For 8 crystals that contain vanadium, the table gives maximum atomic spin moment, density of states near the Fermi level, formation energy and mean nearest-neighbour distance as calculated with r2SCAN+rVV10 in VASP.

| crystal | structure | max. spin moment of an atom (μB) | DOS within 0.2 eV of the Fermi level (states/eV per atom) | formation energy (eV/atom) | mean nearest-neighbour distance (Å) |
|---|---|---|---|---|---|
| VWS4 | P-6m2 | 1.00 | 0.1 | -1.0398 | 2.3805 |
| VSnS4 | C2/m | 1.18 | 0.3 | -0.7502 | 2.4352 |
| VPtS4 | P2/m | 1.30 | 0.4 | -0.7213 | 2.3845 |
| ZrVSe4 | P2/m | 1.47 | 0.4 | -1.1569 | 2.5697 |
| VTe2 | P6_3mc | 1.59 | 0.7 | -0.4301 | 2.7175 |
| VMoP2I2 | P-6m2 | 1.64 | 0.4 | -0.1014 | 2.5406 |
| VPt3 | Cu3Au type | 1.68 | 0.9 | -0.5236 | 2.7523 |
| VPt | CsCl type | 2.11 | 1.3 | -0.3756 | 2.6911 |

Crystals with a higher formation energy mostly have a larger maximum atomic spin moment as well, though not without exceptions. VSnS4 runs against this: its formation energy is higher than that of ZrVSe4 (-0.7502 eV/atom against -1.1569 eV/atom), yet its maximum atomic spin moment, 1.18 μB, is smaller than the 1.47 μB of ZrVSe4. At the top of the range, VMoP2I2 reaches a formation energy of -0.1014 eV/atom. At the bottom stands ZrVSe4 with -1.1569 eV/atom. For the 3 crystals that contain sulfur, the mean formation energy comes to -0.8371 eV/atom. The other crystals give a mean of -0.5175 eV/atom.